For 6 crystals that contain phosphorus I calculated the minimum direct gap, mean nearest-neighbour distance and density with PBE+D4, running the calculations in CP2K. The results are in the table that follows.

| crystal | structure | minimum direct gap (eV) | mean nearest-neighbour distance (Å) | density (g/cm³) |
|---|---|---|---|---|
| AlGa2InP4 | P-4m2 | 1.463 | 2.39 | 3.903 |
| GaP | R-3m | 1.181 | 2.29 | 4.115 |
| Al3SbAsP | Cm | 0.883 | 2.43 | 3.588 |
| CaCd2P2 | P-3m1 | 0.868 | 2.69 | 4.895 |
| InP | zinc blende | 0.553 | 2.56 | 4.699 |
| Ga4As2PN | I-4 | 0.416 | 2.16 | 5.227 |

The minimum direct gap ranges from 0.416 eV for Ga4As2PN to 1.463 eV for AlGa2InP4. On the whole, the minimum direct gap is smaller where the density is higher, though not in every case. AlGa2InP4 and Al3SbAsP go against this: with 3.903 g/cm³ against 3.588 g/cm³, AlGa2InP4 has the higher density, while its minimum direct gap (1.463 eV) is larger than that of Al3SbAsP (0.883 eV).